For 13 crystals of two elements, the minimum direct gaps were calculated with LDA using FLEUR, and the results are collected below. Before the property calculations, each structure was relaxed with r2SCAN+rVV10. The mean atomic mass was obtained from the formula of each crystal, not calculated.

```
crystal            mean atomic mass (u)  minimum direct gap (eV)
PbI2 (CdI2 type)                    154                      2.1
InCl (Cmcm)                          75                      1.1
NaCl (Cmcm)                          29                      4.3
SiC (P-6m2)                          20                      1.9
CdI2 (CdI2 type)                    122                      2.3
PbBr2 (Cmce)                        122                      2.3
TlI (rock salt)                     166                      1.8
GeTe (Pnma)                         100                      0.5
PbO (Pbcm)                          112                      2.2
TlI (zinc blende)                   166                      2.6
TlCl (Cmcm)                         120                      2.1
MoO3 (P2_1/m)                        36                      2.8
MgI2 (CdI2 type)                     93                      3.4
```

Within these crystals, the mean atomic mass gives little guide to the minimum direct gap.